## Results for films that contain niobium: work function and density of states near the Fermi level

This table lists the work function and density of states near the Fermi level of 10 films that contain niobium, calculated with PW91 in Quantum ESPRESSO. For the structures, we relied on a prior relaxation with PBE.

| crystal | crystal structure | film | work function (eV) | DOS within 0.2 eV of the Fermi level (states/eV per atom) |
|---|---|---|---|---|
| TaNbW2(010) | – | 9 Å, Nb at the surface | 4.66 | 0.8 |
| Nb3W(110) | Fm-3m | 4.6 Å | 4.44 | 1.4 |
| NbW4(0001) | R-3m | 13.9 Å | 4.21 | 0.8 |
| NbMoC2(001) | – | 9 Å, Mo at the surface | 4.19 | 0.7 |
| NbVN2(11-20) | P-6m2 | 8.6 Å | 4.08 | 0.7 |
| NbN(10-10) | NiAs type | 10.3 Å | 3.73 | 0.5 |
| NbC(001) | – | 9 Å, Nb at the surface | 3.65 | 0.4 |
| NbMo6(111) | – | 13 Å, Nb at the surface | 3.54 | 1.0 |
| HfNbC2(001) | – | 9 Å, Hf at the surface | 3.54 | 0.3 |
| ZrNbC2(001) | – | 9 Å, Zr at the surface | 3.39 | 0.3 |

At 4.66 eV, the work function of TaNbW2(010) is the largest work function here. The smallest work function is that of ZrNbC2(001), at 3.39 eV. In most cases, the crystals with a larger work function also show a higher density of states near the Fermi level. NbMoC2(001) doesn't follow this tendency: its work function is larger than that of NbMo6(111) (4.19 eV against 3.54 eV), yet its density of states near the Fermi level is lower (0.7 states/eV per atom against 1.0 states/eV per atom). The mean work function is 4.44 eV across the 3 crystals that contain tungsten, compared with 3.73 eV across the others.